The following entries cover 11 point defects in crystals that contain gallium. Their maximum gap near the Fermi level, change in volume per atom and distance to the site's neighbours are calculated values, obtained with PBE in VASP.

```
crystal     crystal structure                      defect  max. gap near the Fermi level (eV)  change in volume (%)  mean distance to neighbours (Å)
GaInO3                    R32                     16.7% H                               2.263                  5.92                             1.89
AlGa3O6                    Cm                    16.7% Sn                               1.726                  6.10                             2.15
Al6GaAs7                  R3m  Pb-doped, cell of 42 atoms                               0.636                  2.08                             2.79
Al2Ga2SiO8                 Cm  Hg-doped, cell of 26 atoms                               1.474                 11.34                             2.32
YAlGaN3                    Cm                    16.7% Zr                               2.131                 −1.00                             2.18
GaAlP2                  P-4m2   S-doped, cell of 32 atoms                               1.496                 −0.15                             2.47
GaP               zinc blende                    6.25% Se                               1.359                  1.84                             2.56
GaAlN2                  P-4m2  Mg-doped, cell of 32 atoms                               2.562                  1.45                             2.06
AlGaB4N6                 P3m1                      25% Si                               2.167                  7.56                             1.82
AlGa5N6                    Cm                      10% Zn                               1.909                  0.43                             2.03
Al2GaN3                 P-3m1   S-doped, cell of 48 atoms                               0.728                  3.55                             2.28
```

The distance to the site's neighbours is largest for Pb-doped Al6GaAs7 and smallest for AlGaB4N6 with 25% Si, the two values being 2.79 Å and 1.82 Å. On the whole, the maximum gap near the Fermi level is smaller where the distance to the site's neighbours is larger. Compared with S-doped Al2GaN3, S-doped GaAlP2 has the larger distance to the site's neighbours (2.47 Å against 2.28 Å) and yet the larger maximum gap near the Fermi level (1.496 eV against 0.728 eV).